For 10 crystals of three elements, the maximum zone-centre phonon frequency without LO shift and Debye temperature were calculated with PET-OMAD-S in UPET and are given in the table.

```
crystal,"max. phonon at Γ, no LO shift (cm⁻¹)",elastic Debye temperature (K)
NbAl10W (R-3),386.30,562
Ge8Se5S3 (P2/m),219.64,303
NbVC (P3m1),644.74,453
InBiS3 (R3c),302.50,199
K2W3O9 (P-3m1),837.18,593
CaAl2Se4 (I-4),382.29,214
In5Sb2P3 (I-4m2),295.28,226
Ta3Si5C8 (P-4),794.43,511
BaAuAs (P6_3/mmc),152.71,212
CsLaSe2 (R-3m),139.33,170
```

The values of maximum zone-centre phonon frequency without LO shift span from 837.18 cm⁻¹ for K2W3O9 down to 139.33 cm⁻¹ for CsLaSe2. A higher Debye temperature mostly goes with a higher maximum zone-centre phonon frequency without LO shift in this table. Ge8Se5S3 has a higher Debye temperature than InBiS3, 303 K against 199 K. Its maximum zone-centre phonon frequency without LO shift is nevertheless lower, 219.64 cm⁻¹ against 302.50 cm⁻¹. The mean maximum zone-centre phonon frequency without LO shift is 247.09 cm⁻¹ for the 3 crystals that contain selenium and 487.59 cm⁻¹ for the others.